**Crystals that contain niobium compared by mean nearest-neighbour distance and density**

Listed are 13 crystals that contain niobium together with their mean nearest-neighbour distance and density. The values were calculated in MACE 0.3.16 with MACE-MPA-0. While the other quantities are calculated, the mean atomic mass is fixed by the chemical formula.

| crystal | mean nearest-neighbour distance (Å) | mean atomic mass (u) | density (g/cm³) |
|---|---|---|---|
| NbAlOs2 (Heusler) | 2.692 | 125.1 | 13.82 |
| TaNbMo2 (Cmm2) | 2.724 | 116.4 | 11.41 |
| Nb15Al (Pm-3m) | 2.855 | 88.8 | 8.16 |
| Ta2NbCo12W (I4/mmm) | 2.553 | 84.1 | 11.57 |
| BaZrNbPbO6 (P4/nmm) | 2.238 | 62.5 | 7.08 |
| Ba2NbSbO6 (Amm2) | 2.169 | 58.5 | 6.07 |
| LaNbAlPbO6 (F-43m) | 2.103 | 56.2 | 7.50 |
| TaNb2N5 (Cmc2_1) | 2.013 | 54.6 | 6.92 |
| Ti2NbAl5Co4 (Pm) | 2.555 | 46.6 | 5.64 |
| ZrNb3O8 (Pmmm) | 2.055 | 41.5 | 5.50 |
| TiNbAl4 (F222) | 2.745 | 41.5 | 4.11 |
| ScNb3Al12 (P4mm) | 2.764 | 40.5 | 4.20 |
| NbPO5 (P4/nmm) | 1.609 | 29.1 | 3.77 |

Crystals with a higher density tend, on the whole, to have a higher mean atomic mass as well. The tendency does not hold for Ta2NbCo12W and TaNbMo2. With a density of 11.57 g/cm³, Ta2NbCo12W exceeds TaNbMo2 (11.41 g/cm³) in this respect, but its mean atomic mass of 84.1 u is lower than that of TaNbMo2, which is 116.4 u. The highest density in the table belongs to NbAlOs2 (13.82 g/cm³), the lowest to NbPO5 (3.77 g/cm³). Separating the 3 crystals that contain tantalum from the others gives mean density values of 9.97 g/cm³ and 6.58 g/cm³ respectively.